# Table of density of states near the Fermi level and degree of spin polarisation near the Fermi level for crystals that contain cobalt

Listed below are 15 crystals that contain cobalt with their density of states near the Fermi level and degree of spin polarisation near the Fermi level. The values were calculated in SIESTA at the optB88-vdW level.

```
crystal             DOS within 0.2 eV of the Fermi level (states/eV per atom)  degree of spin polarisation (%)
Y2CoAg (P4/mmm)                                                           0.8                              3.1
Co2NiRu (P4/mmm)                                                          1.5                              3.3
CoNiRu2 (Cm)                                                              1.4                             18.6
ZnCoSe2 (P-4m2)                                                           0.7                             21.0
CoCuSe2 (P-4m2)                                                           1.1                             32.5
MnCo2Ni (P4/mmm)                                                          1.6                             36.8
TiCo2Ni (P4/mmm)                                                          1.0                             43.5
CoCu (P3m1)                                                               0.7                             53.8
Ca2CoAg (P4/mmm)                                                          0.9                             59.6
Fe3Co3Pt2 (Pmmm)                                                          1.0                             59.8
CoNiCu2 (Cm)                                                              0.9                             63.0
FeCo3 (Cu3Au type)                                                        1.1                             64.5
CoNi (R-3m)                                                               1.1                             72.4
CoAg2Au (Pmm2)                                                            1.0                             73.5
Co2NiCu (P4/mmm)                                                          1.4                             76.1
```

In this set of crystals, the density of states near the Fermi level gave no clear indication of the degree of spin polarisation near the Fermi level. The degree of spin polarisation near the Fermi level ranged from 3.1 % for Y2CoAg to 76.1 % for Co2NiCu.